For 7 sheets that contain gallium, the table gives the minimum direct gap and ionisation energy. These are calculated values, obtained with LDA in SIESTA. The crystal structures were relaxed beforehand with PBE+D3(BJ), a different method from the one used for the values here.

| crystal | form | minimum direct gap (eV) | ionisation energy (eV) |
|---|---|---|---|
| Ga3Se2S | single layer | 2.21 | 6.021 |
| Ga8Se7S | single layer | 2.12 | 6.095 |
| GaSe | single layer | 2.09 | 5.946 |
| Ga3Te2Se | single layer | 1.61 | 5.202 |
| Ga4Te2SeS | single layer | 1.52 | 5.734 |
| GaTe | 4 layers | 0.85 | 4.758 |
| GaGeTe | 2 layers | 0.51 | 4.741 |

The minimum direct gap spans a range from 0.51 eV for GaGeTe up to 2.21 eV for Ga3Se2S, which mark the smallest and largest values in the set. Looking down the table, you will see that a higher ionisation energy mostly comes with a larger minimum direct gap, although not in every case. The trend does not hold for Ga3Se2S compared with Ga8Se7S. Although Ga3Se2S has the larger minimum direct gap, 2.21 eV against 2.12 eV, its ionisation energy of 6.021 eV is lower than the 6.095 eV of Ga8Se7S. For the 4 entries that contain tellurium, the minimum direct gap averages 1.12 eV. For all other entries the average is 2.14 eV.